I ran r2SCAN calculations in GPAW for 8 crystals of space group C2 that contain oxygen, and the table gives the resulting band gap and lattice parameter a.

| crystal | band gap (eV) | a (Å) |
|---|---|---|
| Si2GeCO8 | 5.40 | 6.544 |
| YScSi2O7 | 5.32 | 6.723 |
| LuYSi2O7 | 5.39 | 6.834 |
| Si2GeO6 | 5.48 | 8.631 |
| TiSi2O6 | 4.82 | 9.313 |
| HfSi2O6 | 5.80 | 9.840 |
| ZrSi2O6 | 5.93 | 9.897 |
| TiGe4SnO12 | 3.78 | 10.062 |

The band gap does not follow the lattice parameter a in any recognisable pattern here.